For 8 point defects in crystals that contain phosphorus I computed the defect formation energy, maximum shift of a host atom and outward shift of the neighbours with r2SCAN in the unnamed code. The table gives the results.

```
crystal   crystal structure                                      defect  defect formation energy (eV)  max. shift of a host atom (Å)  mean outward shift of neighbours (Å)
In4SbPN2                 Cm   N vacancy (site 1 of 2), cell of 31 atoms                          -1.1                           1.62                                -0.166
IrGeP                Pmn2_1         Ge-on-Ir antisite, cell of 24 atoms                           3.9                           0.19                                 0.085
AlIn3P4               P-43m         In-on-Al antisite, cell of 32 atoms                           0.7                           0.15                                 0.150
Li3PS4                I-42m  Li vacancy (site 2 of 2), cell of 31 atoms                           3.9                           0.15                                -0.115
Li2PNO2              Cmc2_1                 N vacancy, cell of 47 atoms                           4.3                           0.11                                -0.015
WP2                    C2/m           P-on-W antisite, cell of 36 atoms                           2.2                           0.13                                 0.053
ZrVP                   Pnma           V-on-P antisite, cell of 24 atoms                           4.9                           0.09                                 0.030
GaInP2                 R-3m                 P vacancy, cell of 27 atoms                          -0.5                           0.25                                 0.198
```

At the top of the range in maximum shift of a host atom is the N vacancy in In4SbPN2 with 1.62 Å, at the bottom the V-on-P antisite in ZrVP with 0.09 Å. Most crystals with a higher defect formation energy have a smaller maximum shift of a host atom.

Compared with the In-on-Al antisite in AlIn3P4, the Ge-on-Ir antisite in IrGeP has a higher defect formation energy (3.9 eV against 0.7 eV) and still a maximum shift of a host atom that is larger (0.19 Å against 0.15 Å). Split by whether they contain indium, the crystals give mean maximum shifts of a host atom of 0.67 Å (the 3 that do) and 0.13 Å (the rest).

The defects are neutral, and their energies refer to atoms exchanged with the pure elements.